### Formation energy and net spin moment per atom for a set of crystals that contain titanium

Here we look at 9 crystals that contain titanium. Their formation energy and net spin moment per atom were calculated in Quantum ESPRESSO with PBEsol, and the table below shows the results.

<table>
<tr><th>crystal</th><th>structure</th><th>formation energy (eV/atom)</th><th>net moment per atom (μB)</th></tr>
<tr><td>HfTiVWO8</td><td>P2</td><td>−2.7162</td><td>0.23</td></tr>
<tr><td>TiNbVWO8</td><td>Pmmm</td><td>−2.5410</td><td>0.19</td></tr>
<tr><td>TiAu</td><td>CsCl type</td><td>−0.3406</td><td>0.35</td></tr>
<tr><td>TiAu</td><td>WC type</td><td>−0.1822</td><td>0.33</td></tr>
<tr><td>Ti4CrAlN2</td><td>P-6m2</td><td>−1.0689</td><td>0.29</td></tr>
<tr><td>SrTi2B2O7</td><td>R32</td><td>−2.6862</td><td>0.17</td></tr>
<tr><td>HfTi2MoO8</td><td>C222</td><td>−2.8628</td><td>0.16</td></tr>
<tr><td>Ti2VWO8</td><td>Pmmm</td><td>−2.6433</td><td>0.12</td></tr>
<tr><td>TiMnPb2O6</td><td>P4/mmm</td><td>−1.9205</td><td>0.30</td></tr>
</table>

As a rule, though not without exceptions, the crystals whose net spin moment per atom is larger are also those whose formation energy is higher. You can see an exception in HfTiVWO8 and Ti2VWO8: HfTiVWO8 has the larger net spin moment per atom of the two, 0.23 μB compared with 0.12 μB, and still its formation energy (−2.7162 eV/atom) is lower than that of Ti2VWO8 (−2.6433 eV/atom). The 6 crystals that contain oxygen have a mean formation energy of −2.5617 eV/atom, while the others average −0.5306 eV/atom.